# Point defects in crystals that contain germanium: density of states near the Fermi level, outward shift of the neighbours, maximum shift of a host atom and defect formation energy

The table below lists density of states near the Fermi level, outward shift of the neighbours, maximum shift of a host atom and defect formation energy for 9 point defects in crystals that contain germanium. All values are calculated, using r2SCAN in the unnamed code.

```
crystal,crystal structure,defect,DOS within 0.4 eV of the Fermi level (states/eV per atom),mean outward shift of neighbours (Å),max. shift of a host atom (Å),defect formation energy (eV)
Si2GeSnC2,P3m1,"Si vacancy (next to 4 Ge), cell of 35 atoms",0.103,-0.372,0.394,-0.621
SiGe5Sn2,R3m,"Ge-on-Sn antisite (next to 4 Ge), cell of 32 atoms",0.057,-0.115,0.133,-0.127
ZnNi2Ge,Heusler,"Ni-on-Zn antisite, cell of 32 atoms",0.494,0.011,0.053,0.040
Si3Ge2SnC2,P3m1,"C vacancy (next to 3 Si and 1 Sn), cell of 31 atoms",0.168,-0.054,0.628,0.238
Hf4Co7Ge6,Im-3m,"Co vacancy (4-fold site), cell of 33 atoms",0.481,-0.071,0.071,1.514
SrNi2Ge,P6_3/mmc,"Ni-on-Ge antisite, cell of 32 atoms",0.612,-0.019,0.043,1.681
Si5GeSnPb,Cm,"Sn vacancy, cell of 31 atoms",0.232,-0.481,1.441,1.784
Ge11Pb,P3m1,"Ge vacancy (site 5 of 11), cell of 47 atoms",0.135,-0.165,0.412,2.426
Zr5TaGe4,P4/m,"Zr vacancy (6-fold site), cell of 29 atoms",0.602,-0.058,0.138,3.876
```

The Sn vacancy in Si5GeSnPb has the largest maximum shift of a host atom, at 1.441 Å. The Ni-on-Ge antisite in SrNi2Ge has the smallest, at 0.043 Å. Maximum shift of a host atom and outward shift of the neighbours tend to go opposite ways. Where the maximum shift of a host atom is larger, the outward shift of the neighbours is usually smaller.

The Ge-on-Sn antisite in SiGe5Sn2 and the C vacancy in Si3Ge2SnC2 are a counterexample. With 0.628 Å against 0.133 Å, the C vacancy in Si3Ge2SnC2 has the larger maximum shift of a host atom. But its outward shift of the neighbours is larger: -0.054 Å, against -0.115 Å for the Ge-on-Sn antisite in SiGe5Sn2. I split the table. The 4 crystals that contain silicon average 0.649 Å in maximum shift of a host atom. The remaining ones average 0.143 Å. The defect energies assume neutral defects. Atoms are exchanged with the pure elements.